Each row of the table is one of 9 oxygen vacancies. The columns give the outward shift of the neighbours, maximum shift of a host atom and defect formation energy. These are results of MACE-MPA-0 calculations in MACE 0.3.16.

```
crystal       crystal structure                                               defect  mean outward shift of neighbours (Å)  max. shift of a host atom (Å)  defect formation energy (eV)
Ba3MgTaNbO9                P3m1  O vacancy (next to 1 Mg and 1 Ta), cell of 29 atoms                                   0.2                          0.164                          5.96
Ba2LaTaCu2O8             P4/mmm           O vacancy (next to 2 Ta), cell of 27 atoms                                   0.1                          0.497                          4.17
Ta3NbO10                     Pm           O vacancy (site 2 of 10), cell of 27 atoms                                   0.1                          0.237                          4.94
Mg2ZnO3                  P2_1/m  O vacancy (next to 5 Mg and 1 Zn), cell of 23 atoms                                   0.0                          0.571                          6.54
MgZnO2                     Amm2            O vacancy (site 1 of 6), cell of 23 atoms                                  −0.1                          0.446                          5.56
Ba2CuHgO4                P4/mmm            O vacancy (5-fold site), cell of 31 atoms                                  −0.1                          0.189                          2.54
In2CdO4                  spinel                          O vacancy, cell of 27 atoms                                  −0.1                          0.480                          4.18
Al2O3                       R3m            O vacancy (site 1 of 3), cell of 34 atoms                                  −0.2                          0.167                          6.12
GeSnO4                     Cmmm  O vacancy (next to 2 Ge and 1 Sn), cell of 23 atoms                                  −0.2                          0.847                          3.69
```

The largest maximum shift of a host atom in the table belongs to the O vacancy in GeSnO4, at 0.847 Å. The smallest belongs to the O vacancy in Ba3MgTaNbO9, at 0.164 Å. There is no clear link between the defect formation energy and the maximum shift of a host atom in this set. The defects are neutral. Their energies are for atoms exchanged with the pure elements.